## Calculated longitudinal speed of sound, elastic constant C11, shear modulus and elastic constant C13 for a set of crystals of space group P3m1

The following table reports calculated values of the longitudinal speed of sound, elastic constant C11, shear modulus and elastic constant C13 for 16 crystals of space group P3m1, obtained at the PET-OMat-S level in UPET.

| crystal | longitudinal speed of sound (km/s) | C11 (GPa) | shear modulus (GPa) | C13 (GPa) |
|---|---|---|---|---|
| GaAuBi2 | 2.220 | 39.8 | 3.34 | 33 |
| AlCu7Ag8 | 4.005 | 146.3 | 31.50 | 72 |
| AlIn2P2N | 5.333 | 128.4 | 35.73 | 47 |
| MgCdHgTe3 | 3.032 | 55.5 | 12.71 | 22 |
| Ga2AsP | 5.175 | 126.4 | 41.84 | 27 |
| Cs3SbAsCl9 | 2.317 | 16.3 | 5.36 | 6 |
| TaNbWC3 | 6.634 | 534.8 | 163.52 | 246 |
| ZrTiVN3 | 8.098 | 382.9 | 126.60 | 195 |
| TiAlCu | 5.186 | 143.4 | 30.95 | 65 |
| MnRhBiAs | 3.373 | 96.7 | 24.99 | 67 |
| Al3NiAg | 6.067 | 190.3 | 63.29 | 58 |
| Ta2W4CN5 | 6.456 | 592.4 | 219.05 | 179 |
| Cd3Hg3TeS5 | 3.335 | 66.7 | 15.35 | 33 |
| NiAuPdSn | 3.347 | 108.1 | 16.48 | 76 |
| AgRhIr2 | 4.475 | 398.9 | 87.69 | 123 |
| In8P3N5 | 4.801 | 131.0 | 35.97 | 59 |

Of the crystals in the table, ZrTiVN3 has the highest longitudinal speed of sound, at 8.098 km/s, while GaAuBi2 has the lowest, at 2.220 km/s. On the whole, the longitudinal speed of sound and the shear modulus rise together: where the longitudinal speed of sound is higher, the shear modulus is usually higher too. A counterexample is provided by AlIn2P2N, whose longitudinal speed of sound is higher than that of AgRhIr2 (5.333 km/s against 4.475 km/s) while its shear modulus is lower (35.73 GPa against 87.69 GPa). The 4 crystals that contain nitrogen have a mean longitudinal speed of sound of 6.172 km/s, compared with 4.097 km/s for the remainder. Calculations such as these say nothing about whether all of the crystals can be made, and some remain purely hypothetical.